Crystals that contain selenium: volume per atom and density

Using SevenNet and the SevenNet-l3i5 method, we computed the volume per atom and density for 9 crystals that contain selenium, and the table gathers them in one place. Only the mean atomic mass does not come from the calculations, since it is determined by the formula.

| crystal | mean atomic mass (u) | volume per atom (Å³) | density (g/cm³) |
|---|---|---|---|
| Nb2Se5 (I4/mmm) | 83 | 42.605 | 3.2 |
| ZnAl2Se4 (spinel) | 62 | 21.835 | 4.7 |
| Sn7Se5S2 (C2/m) | 92 | 26.947 | 5.7 |
| Ge2TeSe (Cm) | 88 | 26.076 | 5.6 |
| CuSeO4 (Cmcm) | 34 | 12.674 | 4.5 |
| Zn7HgSe7S (Pm) | 78 | 24.099 | 5.4 |
| Cu2GeSe3 (Imm2) | 73 | 22.273 | 5.4 |
| Cd2TeSe (P3m1) | 108 | 33.197 | 5.4 |
| Cu3SeS2 (P-6m2) | 56 | 18.087 | 5.1 |

Of all the crystals in the table, Nb2Se5 has the largest volume per atom, at 42.605 Å³, and CuSeO4 has the smallest, at 12.674 Å³. Crystals with a higher mean atomic mass tend to have a larger volume per atom as well. The tendency does not hold everywhere. Compared with Nb2Se5, Sn7Se5S2 has a higher mean atomic mass (92 u against 83 u) but a smaller volume per atom (26.947 Å³ against 42.605 Å³). On average, the volume per atom is 17.678 Å³ for the 3 crystals that contain copper and 29.127 Å³ for the remaining ones.